Listed below are the formation energies of 11 crystals that contain arsenic, as obtained from calculations at the r2SCAN level with VASP. The column for mean atomic mass is derived from the chemical formulae rather than from the calculations.

| crystal | mean atomic mass (u) | formation energy (eV/atom) |
|---|---|---|
| Al4Ga2SbAs3P2 (P1) | 54.65 | -0.530 |
| Al2InBSb2As2 (Amm2) | 71.62 | -0.048 |
| In6AsP2N3 (P3m1) | 72.32 | -0.051 |
| GaInAsP (Pmc2_1) | 72.61 | -0.415 |
| Mg3Pb2As2O2 (I4/mmm) | 74.35 | -1.124 |
| Cd2Sn2AsP3 (Pc) | 78.76 | -0.143 |
| In5SbAsP3 (R3m) | 86.37 | -0.311 |
| NaTaAs2 (R-3m) | 88.45 | -0.533 |
| InAs (Pa-3) | 94.87 | -0.271 |
| GaIn3Sb2AsP (Pm) | 95.45 | -0.281 |
| Pd2As (P-62m) | 95.92 | -0.368 |

Taken across the table, mean atomic mass and formation energy vary without any evident pattern between them. Al2InBSb2As2 shows the highest formation energy in the set, -0.048 eV/atom, while the lowest formation energy, -1.124 eV/atom, is found for Mg3Pb2As2O2.